The table lists 6 films with (11-20) faces that contain sulfur with their minimum direct gap and electron affinity. We calculate all values with vdW-DF-cx in SIESTA 5.4.2. PBEsol provides the relaxed structures. The calculations here start from them.

| crystal | crystal structure | film | minimum direct gap (eV) | electron affinity (eV) |
|---|---|---|---|---|
| SnPbSeS(11-20) | R3m | 6.3 Å | 0.699 | 3.9 |
| MgS2(11-20) | R-3m | 9.8 Å | 1.274 | 3.8 |
| LiAlS2(11-20) | R3m | 11.3 Å | 2.464 | 3.7 |
| CdPbSeS(11-20) | R3m | 4.1 Å | 2.266 | 3.2 |
| MgZn2CdS4(11-20) | R3m | 3.9 Å | 3.120 | 3.0 |
| Y2SO2(11-20) | P-3m1 | 3.8 Å | 2.796 | 2.0 |

Crystals with a larger electron affinity mostly have a smaller minimum direct gap. An exception is LiAlS2(11-20) against CdPbSeS(11-20). Its electron affinity is larger (3.7 eV against 3.2 eV), yet its minimum direct gap is larger (2.464 eV against 2.266 eV). At the top of the electron affinity scale stands SnPbSeS(11-20), with 3.9 eV. At the bottom stands Y2SO2(11-20), with 2.0 eV.